Computed lattice parameter a and maximum zone-centre phonon frequency without LO shift of crystals of space group Fm-3m that contain oxygen

The table that follows gives calculated values of lattice parameter a and maximum zone-centre phonon frequency without LO shift for 10 crystals of space group Fm-3m that contain oxygen. All calculations were run in Quantum ESPRESSO with PBE.

| crystal | a (Å) | max. phonon at Γ, no LO shift (cm⁻¹) |
|---|---|---|
| Ba2YTaO6 | 8.509 | 787 |
| Ca2TiPbO6 | 8.114 | 805 |
| Ba2ZrTiO6 | 8.250 | 744 |
| CaMoPb2O6 | 8.345 | 806 |
| Ba2MgWO6 | 8.191 | 779 |
| Sr2TiPbO6 | 8.206 | 760 |
| Ba2TiSnO6 | 8.202 | 712 |
| Ba2TiPbO6 | 8.353 | 693 |
| Ba2LaNbO6 | 8.751 | 773 |
| Sr2AlSbO6 | 7.868 | 774 |

At the upper end of the maximum zone-centre phonon frequency without LO shift values stands CaMoPb2O6 with 806 cm⁻¹. The lower end is held by Ba2TiPbO6, with 693 cm⁻¹. Ordering the crystals by lattice parameter a does not bring any clear order into their values of maximum zone-centre phonon frequency without LO shift. Of the crystals listed, 5 contain titanium. Their mean maximum zone-centre phonon frequency without LO shift is 743 cm⁻¹, against 784 cm⁻¹ for the remainder. The series Ca2TiPbO6 805 cm⁻¹, Sr2TiPbO6 760 cm⁻¹, Ba2TiPbO6 693 cm⁻¹ descends one group of the periodic table, and the maximum zone-centre phonon frequency without LO shift decreases steadily along it.